We calculated the ionisation energy and band gap for 12 films with (100) faces, using PBEsol in GPAW, and collected the results in the table that follows.

| crystal | crystal structure | film | ionisation energy (eV) | band gap (eV) |
|---|---|---|---|---|
| HfSiO4(100) | P-42_1m | 9.0 Å | 7.5 | 4.4 |
| SrCa2F6(100) | I4/mmm | 3.9 Å | 7.2 | 6.0 |
| ZrHfO4(100) | I-4m2 | 6.0 Å | 6.5 | 3.6 |
| BaSrHf2O6(100) | I-42m | 8.7 Å | 5.9 | 3.6 |
| Na2CdSnTe4(100) | I-42m | 12.3 Å | 5.5 | 0.8 |
| Li3ICl2(100) | I4/mmm | 3.9 Å | 5.4 | 3.5 |
| AlGa2As2P(100) | I-4m2 | 4.0 Å | 5.4 | 1.7 |
| Zn2HgTe2Se(100) | Imm2 | 4.3 Å | 5.3 | 1.6 |
| MgHg2Te3(100) | I-4m2 | 4.6 Å | 5.3 | 1.5 |
| MgGeN2(100) | Pna2_1 | 11.0 Å | 4.9 | 1.4 |
| Ba2ZrS4(100) | I4/mmm | 12.3 Å | 4.5 | 0.8 |
| Si5Sn(100) | I-4m2 | 7.9 Å, H-capped | 4.5 | 0.8 |

The band gap and the ionisation energy go the same way on the whole, in that the larger the one, the higher the other, as a rule rather than without fail. Compare Zn2HgTe2Se(100) with Na2CdSnTe4(100). The band gap is larger for Zn2HgTe2Se(100) (1.6 eV against 0.8 eV), but the ionisation energy of Zn2HgTe2Se(100) is lower (5.3 eV against 5.5 eV). Averaged over the 3 crystals that contain hafnium, the ionisation energy is 6.6 eV. For the remaining ones it is 5.3 eV.